Here are the band gap and effective electron mass of 11 crystals that contain magnesium. None of these values is taken from experiment: each comes from my own r2SCAN calculation in VASP 6.6.1. The geometries come from a prior relaxation with PBEsol.

<table>
<tr><th>crystal</th><th>structure</th><th>band gap (eV)</th><th>electron mass (mₑ)</th></tr>
<tr><td>Mg5TeS4</td><td>I-4m2</td><td>2.240</td><td>0.31</td></tr>
<tr><td>MgInSe2I</td><td>P2/m</td><td>1.015</td><td>0.17</td></tr>
<tr><td>MgGeN2</td><td>R3m</td><td>0.568</td><td>0.15</td></tr>
<tr><td>Mg2VBO6</td><td>R3</td><td>3.265</td><td>3.17</td></tr>
<tr><td>MgSc2O4</td><td>R3m</td><td>3.389</td><td>0.80</td></tr>
<tr><td>MgZrHfO5</td><td>Amm2</td><td>5.092</td><td>2.01</td></tr>
<tr><td>Mg3CdF8</td><td>Cmmm</td><td>5.711</td><td>0.59</td></tr>
<tr><td>MgZn6O7</td><td>C2/m</td><td>1.880</td><td>0.23</td></tr>
<tr><td>MgZnCd2Te4</td><td>Cm</td><td>1.630</td><td>0.13</td></tr>
<tr><td>MgZnSe2</td><td>Pmc2_1</td><td>2.537</td><td>0.18</td></tr>
<tr><td>Mg2ZnCdSe4</td><td>P3m1</td><td>1.853</td><td>0.16</td></tr>
</table>

Crystals with a larger band gap mostly have a larger effective electron mass as well. One counterexample is Mg3CdF8 compared with Mg2VBO6. Its band gap is larger (5.711 eV versus 3.265 eV), while its effective electron mass is smaller (0.59 mₑ versus 3.17 mₑ). I find the largest band gap for Mg3CdF8 (5.711 eV) and the smallest for MgGeN2 (0.568 eV).